## Band gaps for a set of crystals of space group Imm2 that contain phosphorus

The table lists the band gaps of 10 crystals of space group Imm2 that contain phosphorus, calculated with PBEsol in GPAW. The structures used here are those relaxed with r2SCAN. The mean atomic mass is not a calculated result. It follows from the formula. Calculations of this kind do not show whether all of these crystals can be made. Some of them exist only on paper.

```
crystal     band gap (eV)  mean atomic mass (u)
GaIn2SbP2             0.2                  80.5
Ga3SbAsP              0.3                  72.8
Ga2InAs2P             0.5                  72.5
B3SbAsP               0.6                  43.3
Ga3As2P               0.9                  65.0
Al3SbAsP              1.0                  51.4
AlGa2In2P5            1.2                  55.1
Al2InAsP2             1.3                  50.9
Al2GaAsP2             1.4                  43.4
AlGa4P5               1.5                  46.1
```

The band gap ranges from 0.2 eV for GaIn2SbP2 to 1.5 eV for AlGa4P5. Crystals with a larger band gap mostly have a lower mean atomic mass.

An exception: AlGa2In2P5, with a larger band gap than B3SbAsP (1.2 eV against 0.6 eV), has a mean atomic mass of 55.1 u, which is higher than the 43.3 u of B3SbAsP. Series with one element going down a group: B3SbAsP 0.6 eV, Al3SbAsP 1.0 eV, Ga3SbAsP 0.3 eV. The band gap changes direction along it. Mean band gap: 1.3 eV for the 5 crystals that contain aluminium, 0.5 eV for the rest.